**Calculated ionisation energy and electron affinity of single layers**

Below are ionisation energy and electron affinity for 9 single layers. These are calculated values, obtained with rSCAN in VASP. The geometries used here come from a prior PBEsol relaxation.

```
crystal  ionisation energy (eV)  electron affinity (eV)
As2Te3                    4.628                     3.7
As2Se3                    5.454                     3.8
GaTe                      5.543                     3.8
As2S3                     6.056                     3.8
As2O3                     6.400                     1.8
PtS2                      6.684                     4.6
CdPO3                     8.082                     5.8
SnO2                      8.844                     5.4
GeSnO4                    8.927                     5.4
```

CdPO3 and As2O3 mark the two ends of the electron affinity range. The value is 5.8 eV for CdPO3 and 1.8 eV for As2O3. In most cases, the crystal with the higher ionisation energy also has the larger electron affinity. An exception: As2O3 has a higher ionisation energy than As2Se3 (6.400 eV against 5.454 eV), yet its electron affinity of 1.8 eV is smaller than the 3.8 eV of As2Se3. The 4 crystals that contain arsenic have a mean electron affinity of 3.3 eV. The others have a mean of 5.0 eV.